Films that contain silver: mean nearest-neighbour distance and electron affinity

Here are 10 films that contain silver. The mean nearest-neighbour distance and electron affinity in each row come from PBE calculations run in VASP.

| crystal | crystal structure | film | mean nearest-neighbour distance (Å) | electron affinity (eV) |
|---|---|---|---|---|
| Na2Ag2TeO(100) | Cmm2 | 12.2 Å | 2.2263 | 3.1 |
| CuAgS2(010) | P2_1/c | 7.0 Å | 2.2789 | 5.3 |
| AlAgSeS(010) | Cc | 4.2 Å | 2.3421 | 3.5 |
| Li3Be5Ag2As5(100) | – | 9 Å, Ag at the surface | 2.3627 | 4.0 |
| AgBiS2(11-20) | R-3m | 8.1 Å | 2.4785 | 3.8 |
| GdAgS2(11-20) | R3m | 4.4 Å | 2.4955 | 3.8 |
| Ag3BrCl2(100) | Immm | 4.0 Å | 2.5074 | 3.9 |
| TlAgSe(010) | Pnma | 7.0 Å | 2.7291 | 3.6 |
| AgInTe2(100) | P-42_1m | 11.0 Å | 2.7493 | 4.7 |
| Ba2AgSb(110) | Heusler | 8.9 Å | 3.5529 | 2.8 |

The electron affinity ranges from 2.8 eV for Ba2AgSb(110) up to 5.3 eV for CuAgS2(010). The mean nearest-neighbour distance and the electron affinity vary here without any clear connection.